## Calculated substitution energy, distance to the site's neighbours and change in volume per atom of tin-doped crystals

For 11 tin-doped crystals, the substitution energy, distance to the site's neighbours and change in volume per atom given below were calculated with PBEsol in VASP.

\begin{tabular}{lrrrrr}
\hline
crystal & crystal structure & defect & substitution energy (eV) & mean distance to neighbours (Å) & change in volume (\%) \\
\hline
Zr3CN2 & P-3m1 & Sn-doped, cell of 24 atoms & 5.80 & 2.3437 & 0.732 \\
Y2InN3 & I4/mmm & Sn-doped, cell of 30 atoms & 0.65 & 2.3509 & 0.486 \\
AlCo & CsCl type & Sn-doped, cell of 32 atoms & 1.82 & 2.5039 & 2.083 \\
Ga3As2P & P3m1 & Sn-doped, cell of 24 atoms & 1.69 & 2.5708 & 3.015 \\
Al2AsP & P-4m2 & Sn-doped, cell of 32 atoms & 2.65 & 2.6021 & 2.377 \\
RuAs2 & Pnnm & Sn-doped, cell of 24 atoms & 1.19 & 2.6102 & 1.831 \\
CoGe & P2\_13 & Sn-doped, cell of 32 atoms & 0.90 & 2.6988 & 1.811 \\
Rh & fcc & Sn-doped, cell of 27 atoms & -0.59 & 2.7133 & 1.505 \\
Al3GaSb3As & R3m & Sn-doped, cell of 32 atoms & 0.86 & 2.8065 & 1.986 \\
ZnAl & WC type & Sn-doped, cell of 36 atoms & 0.64 & 2.8981 & 2.044 \\
InAg5 & Pmm2 & Sn-doped, cell of 24 atoms & 0.13 & 2.9954 & 0.607 \\
\hline
\end{tabular}

Among these crystals, the distance to the site's neighbours is largest for Sn-doped InAg5 (2.9954 Å) and smallest for Sn-doped Zr3CN2 (2.3437 Å). Ordered by distance to the site's neighbours, the crystals fall roughly into the reverse order of substitution energy. Compared with Sn-doped Y2InN3, Sn-doped Al2AsP has a larger distance to the site's neighbours (2.6021 Å against 2.3509 Å) but a higher substitution energy (2.65 eV against 0.65 eV), contrary to the trend.